I ran rev-vdW-DF2 calculations in Quantum ESPRESSO for 6 crystals that contain indium and collected their densities of states near the Fermi level in the table below. The mean atomic mass needs no calculation beyond the formula itself.

```
crystal,DOS within 0.2 eV of the Fermi level (states/eV per atom),mean atomic mass (u)
InTe (rock salt),0.49,121.21
InCuSi (I4mm),0.41,68.82
GaInBiCl (P3m1),0.34,107.24
GaInSbCl (P3m1),0.28,85.44
GaInAsCl (P3m1),0.26,73.73
Al2In2AsN3 (P3m1),0.10,50.07
```

On the whole, the density of states near the Fermi level is higher where the mean atomic mass is higher. GaInSbCl and InCuSi go against this. GaInSbCl has the higher mean atomic mass of the two, 85.44 u compared with 68.82 u, but its density of states near the Fermi level, 0.28 states/eV per atom, is lower than the 0.41 states/eV per atom of InCuSi. Replacing one element by the next in its group gives GaInAsCl 0.26 states/eV per atom, GaInSbCl 0.28 states/eV per atom, GaInBiCl 0.34 states/eV per atom, so the density of states near the Fermi level rises at each step.

I keep in mind that calculations like these say nothing about whether each crystal can be made, and some exist only on paper.